Results for point defects in crystals that contain silicon: maximum atomic spin moment and maximum gap near the Fermi level

This table summarises the maximum atomic spin moment and maximum gap near the Fermi level of 6 point defects in crystals that contain silicon. Each value comes from an HSEsol calculation run in the unnamed plane-wave code. The geometries used here were obtained from an earlier relaxation with PBE.

| crystal | crystal structure | defect | max. spin moment of an atom (μB) | max. gap near the Fermi level (eV) |
|---|---|---|---|---|
| Ru2SiGe | P2_1 | Co-doped, cell of 32 atoms | 1.60 | 0.34 |
| SiO2 | P6_322 | Si vacancy, cell of 35 atoms | 0.87 | 4.24 |
| Ce2SiSnO8 | I-4m2 | Cu interstitial, cell of 37 atoms | 0.48 | 1.45 |
| MgHfSi2O7 | C2 | Al-doped, cell of 33 atoms | 0.39 | 4.68 |
| Si3Ge2SnN8 | Pm | Al-doped, cell of 42 atoms | 0.23 | 3.04 |
| Mg2SiGeO6 | R3 | Mg-on-Ge antisite, cell of 40 atoms | 0.22 | 5.35 |

There is a broad tendency for a larger maximum atomic spin moment to go with a smaller maximum gap near the Fermi level. For the Si vacancy in SiO2 and the Cu interstitial in Ce2SiSnO8 the pattern is reversed: the Si vacancy in SiO2 has the larger maximum atomic spin moment (0.87 μB vs 0.48 μB) but the larger maximum gap near the Fermi level (4.24 eV vs 1.45 eV). In terms of maximum gap near the Fermi level, the extremes are the Mg-on-Ge antisite in Mg2SiGeO6 (5.35 eV) and Co-doped Ru2SiGe (0.34 eV).